# Computed defect formation energy, maximum shift of a host atom and outward shift of the neighbours of selected point defects in crystals that contain silicon

Listed here are 9 point defects in crystals that contain silicon with their defect formation energy, maximum shift of a host atom and outward shift of the neighbours. I obtained every value from PBE calculations run in the unnamed code.

```
crystal	crystal structure	defect	defect formation energy (eV)	max. shift of a host atom (Å)	mean outward shift of neighbours (Å)
Ti2SiGe	P2/m	Si vacancy, cell of 23 atoms	2.0	0.04	-0.01
WMoSi4	P2	W vacancy (site 1 of 3), cell of 35 atoms	2.3	0.13	-0.08
Si4GeSn3	Cm	Sn-on-Ge antisite, cell of 32 atoms	0.1	0.14	0.14
LaNiSi	I4_1md	Ni vacancy, cell of 29 atoms	1.4	0.16	0.16
Si2Sn	C2/m	Sn-on-Si antisite (next to 3 Si and 1 Sn), cell of 36 atoms	0.3	0.18	0.17
CoCuSi4	R-3m	Cu vacancy, cell of 23 atoms	0.7	0.27	-0.11
Si4GeC3	P-43m	C vacancy, cell of 63 atoms	-0.4	0.34	0.04
SiGe2Pb3C6	P31m	C-on-Ge antisite, cell of 36 atoms	4.4	0.38	-0.33
SiGe11	Cm	Ge vacancy (site 5 of 11), cell of 23 atoms	2.6	0.43	-0.11
```

As a rule, a higher defect formation energy goes with a smaller outward shift of the neighbours here, with some exceptions. The Si vacancy in Ti2SiGe goes against this. Its defect formation energy is higher than that of the Cu vacancy in CoCuSi4 (2.0 eV against 0.7 eV), yet its outward shift of the neighbours is larger (-0.01 Å against -0.11 Å). The energies below are for neutral defects, taking the pure elements as the source and sink of the exchanged atoms.